## Band gap and effective electron mass across crystals that contain aluminium, as calculated

For 9 crystals that contain aluminium, the band gap and effective electron mass were calculated with optB86b-vdW in VASP 6.6.1, and the table gathers the results. These calculations start from structures that had already been relaxed with PBEsol. No calculation is behind the mean atomic mass. The formula of each crystal determines it.

| crystal | structure | mean atomic mass (u) | band gap (eV) | electron mass (mₑ) |
|---|---|---|---|---|
| AlInS3 | R-3c | 48 | 1.318 | 0.132 |
| YScAlN3 | I4mm | 34 | 0.365 | 0.205 |
| AlInO3 | Cm | 38 | 1.844 | 0.276 |
| Al2GaInO6 | Pm | 33 | 2.571 | 0.308 |
| AlGaO3 | Cm | 29 | 3.343 | 0.327 |
| Al2BP3 | I-4m2 | 26 | 0.854 | 0.341 |
| La2ScAlO6 | P4/mmm | 45 | 2.967 | 0.636 |
| LaScAl2O6 | I-42m | 33 | 3.116 | 1.372 |
| BaHfAl2O6 | I-42m | 47 | 3.425 | 1.691 |

Where the band gap is larger, the effective electron mass is usually larger too. The rule does not hold for every pair. AlInO3 has a larger band gap than Al2BP3 (1.844 eV against 0.854 eV), yet a smaller effective electron mass (0.276 mₑ against 0.341 mₑ). Of all the crystals listed, BaHfAl2O6 has the largest band gap (3.425 eV) and YScAlN3 the smallest band gap (0.365 eV). Whether every crystal here can actually be made is a question these calculations cannot answer, and some are known only on paper.